The lattice parameter a, formation energy and density of 10 crystals of space group C2 that contain selenium were computed at the rev-vdW-DF2 level with VASP. The table below collects the results. Unlike the other columns, the mean atomic mass was obtained from the formula alone.

```
crystal       a (Å)  mean atomic mass (u)  formation energy (eV/atom)  density (g/cm³)
CrNiAs2Se6    6.467                    73                       -0.18            5.547
VAgP2Se6      6.354                    69                       -0.23            4.965
PtSnP2Se6     6.646                    85                       -0.14            5.392
NiSnP2Se6     6.487                    71                       -0.14            4.904
Ti2MoSn2Se10  6.348                    81                       -0.64            5.800
TiNiP2Se6     6.174                    64                       -0.34            4.708
AgWP2Se6      7.354                    83                       -0.04            5.707
VCuP2Se6      6.266                    65                       -0.22            4.889
NiRhAs2Se6    6.435                    79                       -0.18            5.974
Pt2SnSe4S2    6.411                    99                       -0.42            7.142
```

- A larger lattice parameter a generally went together with a higher formation energy.
- Pt2SnSe4S2 and VCuP2Se6 did not follow this tendency. Pt2SnSe4S2 had the larger lattice parameter a of the two (6.411 Å against 6.266 Å), but its formation energy of -0.42 eV/atom was lower than the -0.22 eV/atom of VCuP2Se6.
- Although VAgP2Se6 and Ti2MoSn2Se10 were nearly matched in lattice parameter a (6.354 Å against 6.348 Å), the formation energy came out at -0.23 eV/atom for VAgP2Se6 and -0.64 eV/atom for Ti2MoSn2Se10.